This entry gives elastic constant C11, maximum zone-centre phonon frequency without LO shift and elastic constant C12 for 9 crystals that contain tin. The values come from PET-OMat-S calculations in UPET 0.3.1. The mean atomic mass is not a calculated result. It follows from the formula.

\begin{tabular}{lrrrrr}
\hline
crystal & structure & C11 (GPa) & mean atomic mass (u) & max. phonon at Γ, no LO shift (cm⁻¹) & C12 (GPa) \\
\hline
In2AgSn & P4/mmm & 68.46 & 114.05 & 97.3 & 32.56 \\
InSnBi & I4mm & 45.87 & 147.50 & 100.7 & 40.17 \\
Sn6SbAs3 & R-3m & 44.59 & 105.88 & 118.3 & 34.93 \\
CuSn2 & fluorite & 104.43 & 100.32 & 122.8 & 46.31 \\
GeSnS2 & P4/mmm & 86.17 & 63.86 & 148.2 & 57.55 \\
NiCu4AgSn2 & R3m & 153.90 & 82.27 & 192.7 & 102.82 \\
BaSnS3 & R3m & 3.45 & 70.44 & 248.6 & 105.24 \\
Mn2CdSnO6 & P-3m1 & 180.64 & 43.70 & 728.6 & 110.53 \\
CsYSn2O6 & P4/mmm & 241.61 & 55.52 & 740.8 & 92.61 \\
\hline
\end{tabular}

The elastic constant C12 of Mn2CdSnO6 is 110.53 GPa, the highest here. The elastic constant C12 of In2AgSn is 32.56 GPa, the lowest here. There is a tendency here. Crystals with a higher maximum zone-centre phonon frequency without LO shift usually have a higher elastic constant C12. Compare CsYSn2O6 with BaSnS3. CsYSn2O6 has the higher maximum zone-centre phonon frequency without LO shift (740.8 cm⁻¹ against 248.6 cm⁻¹), but its elastic constant C12 is lower (92.61 GPa against 105.24 GPa).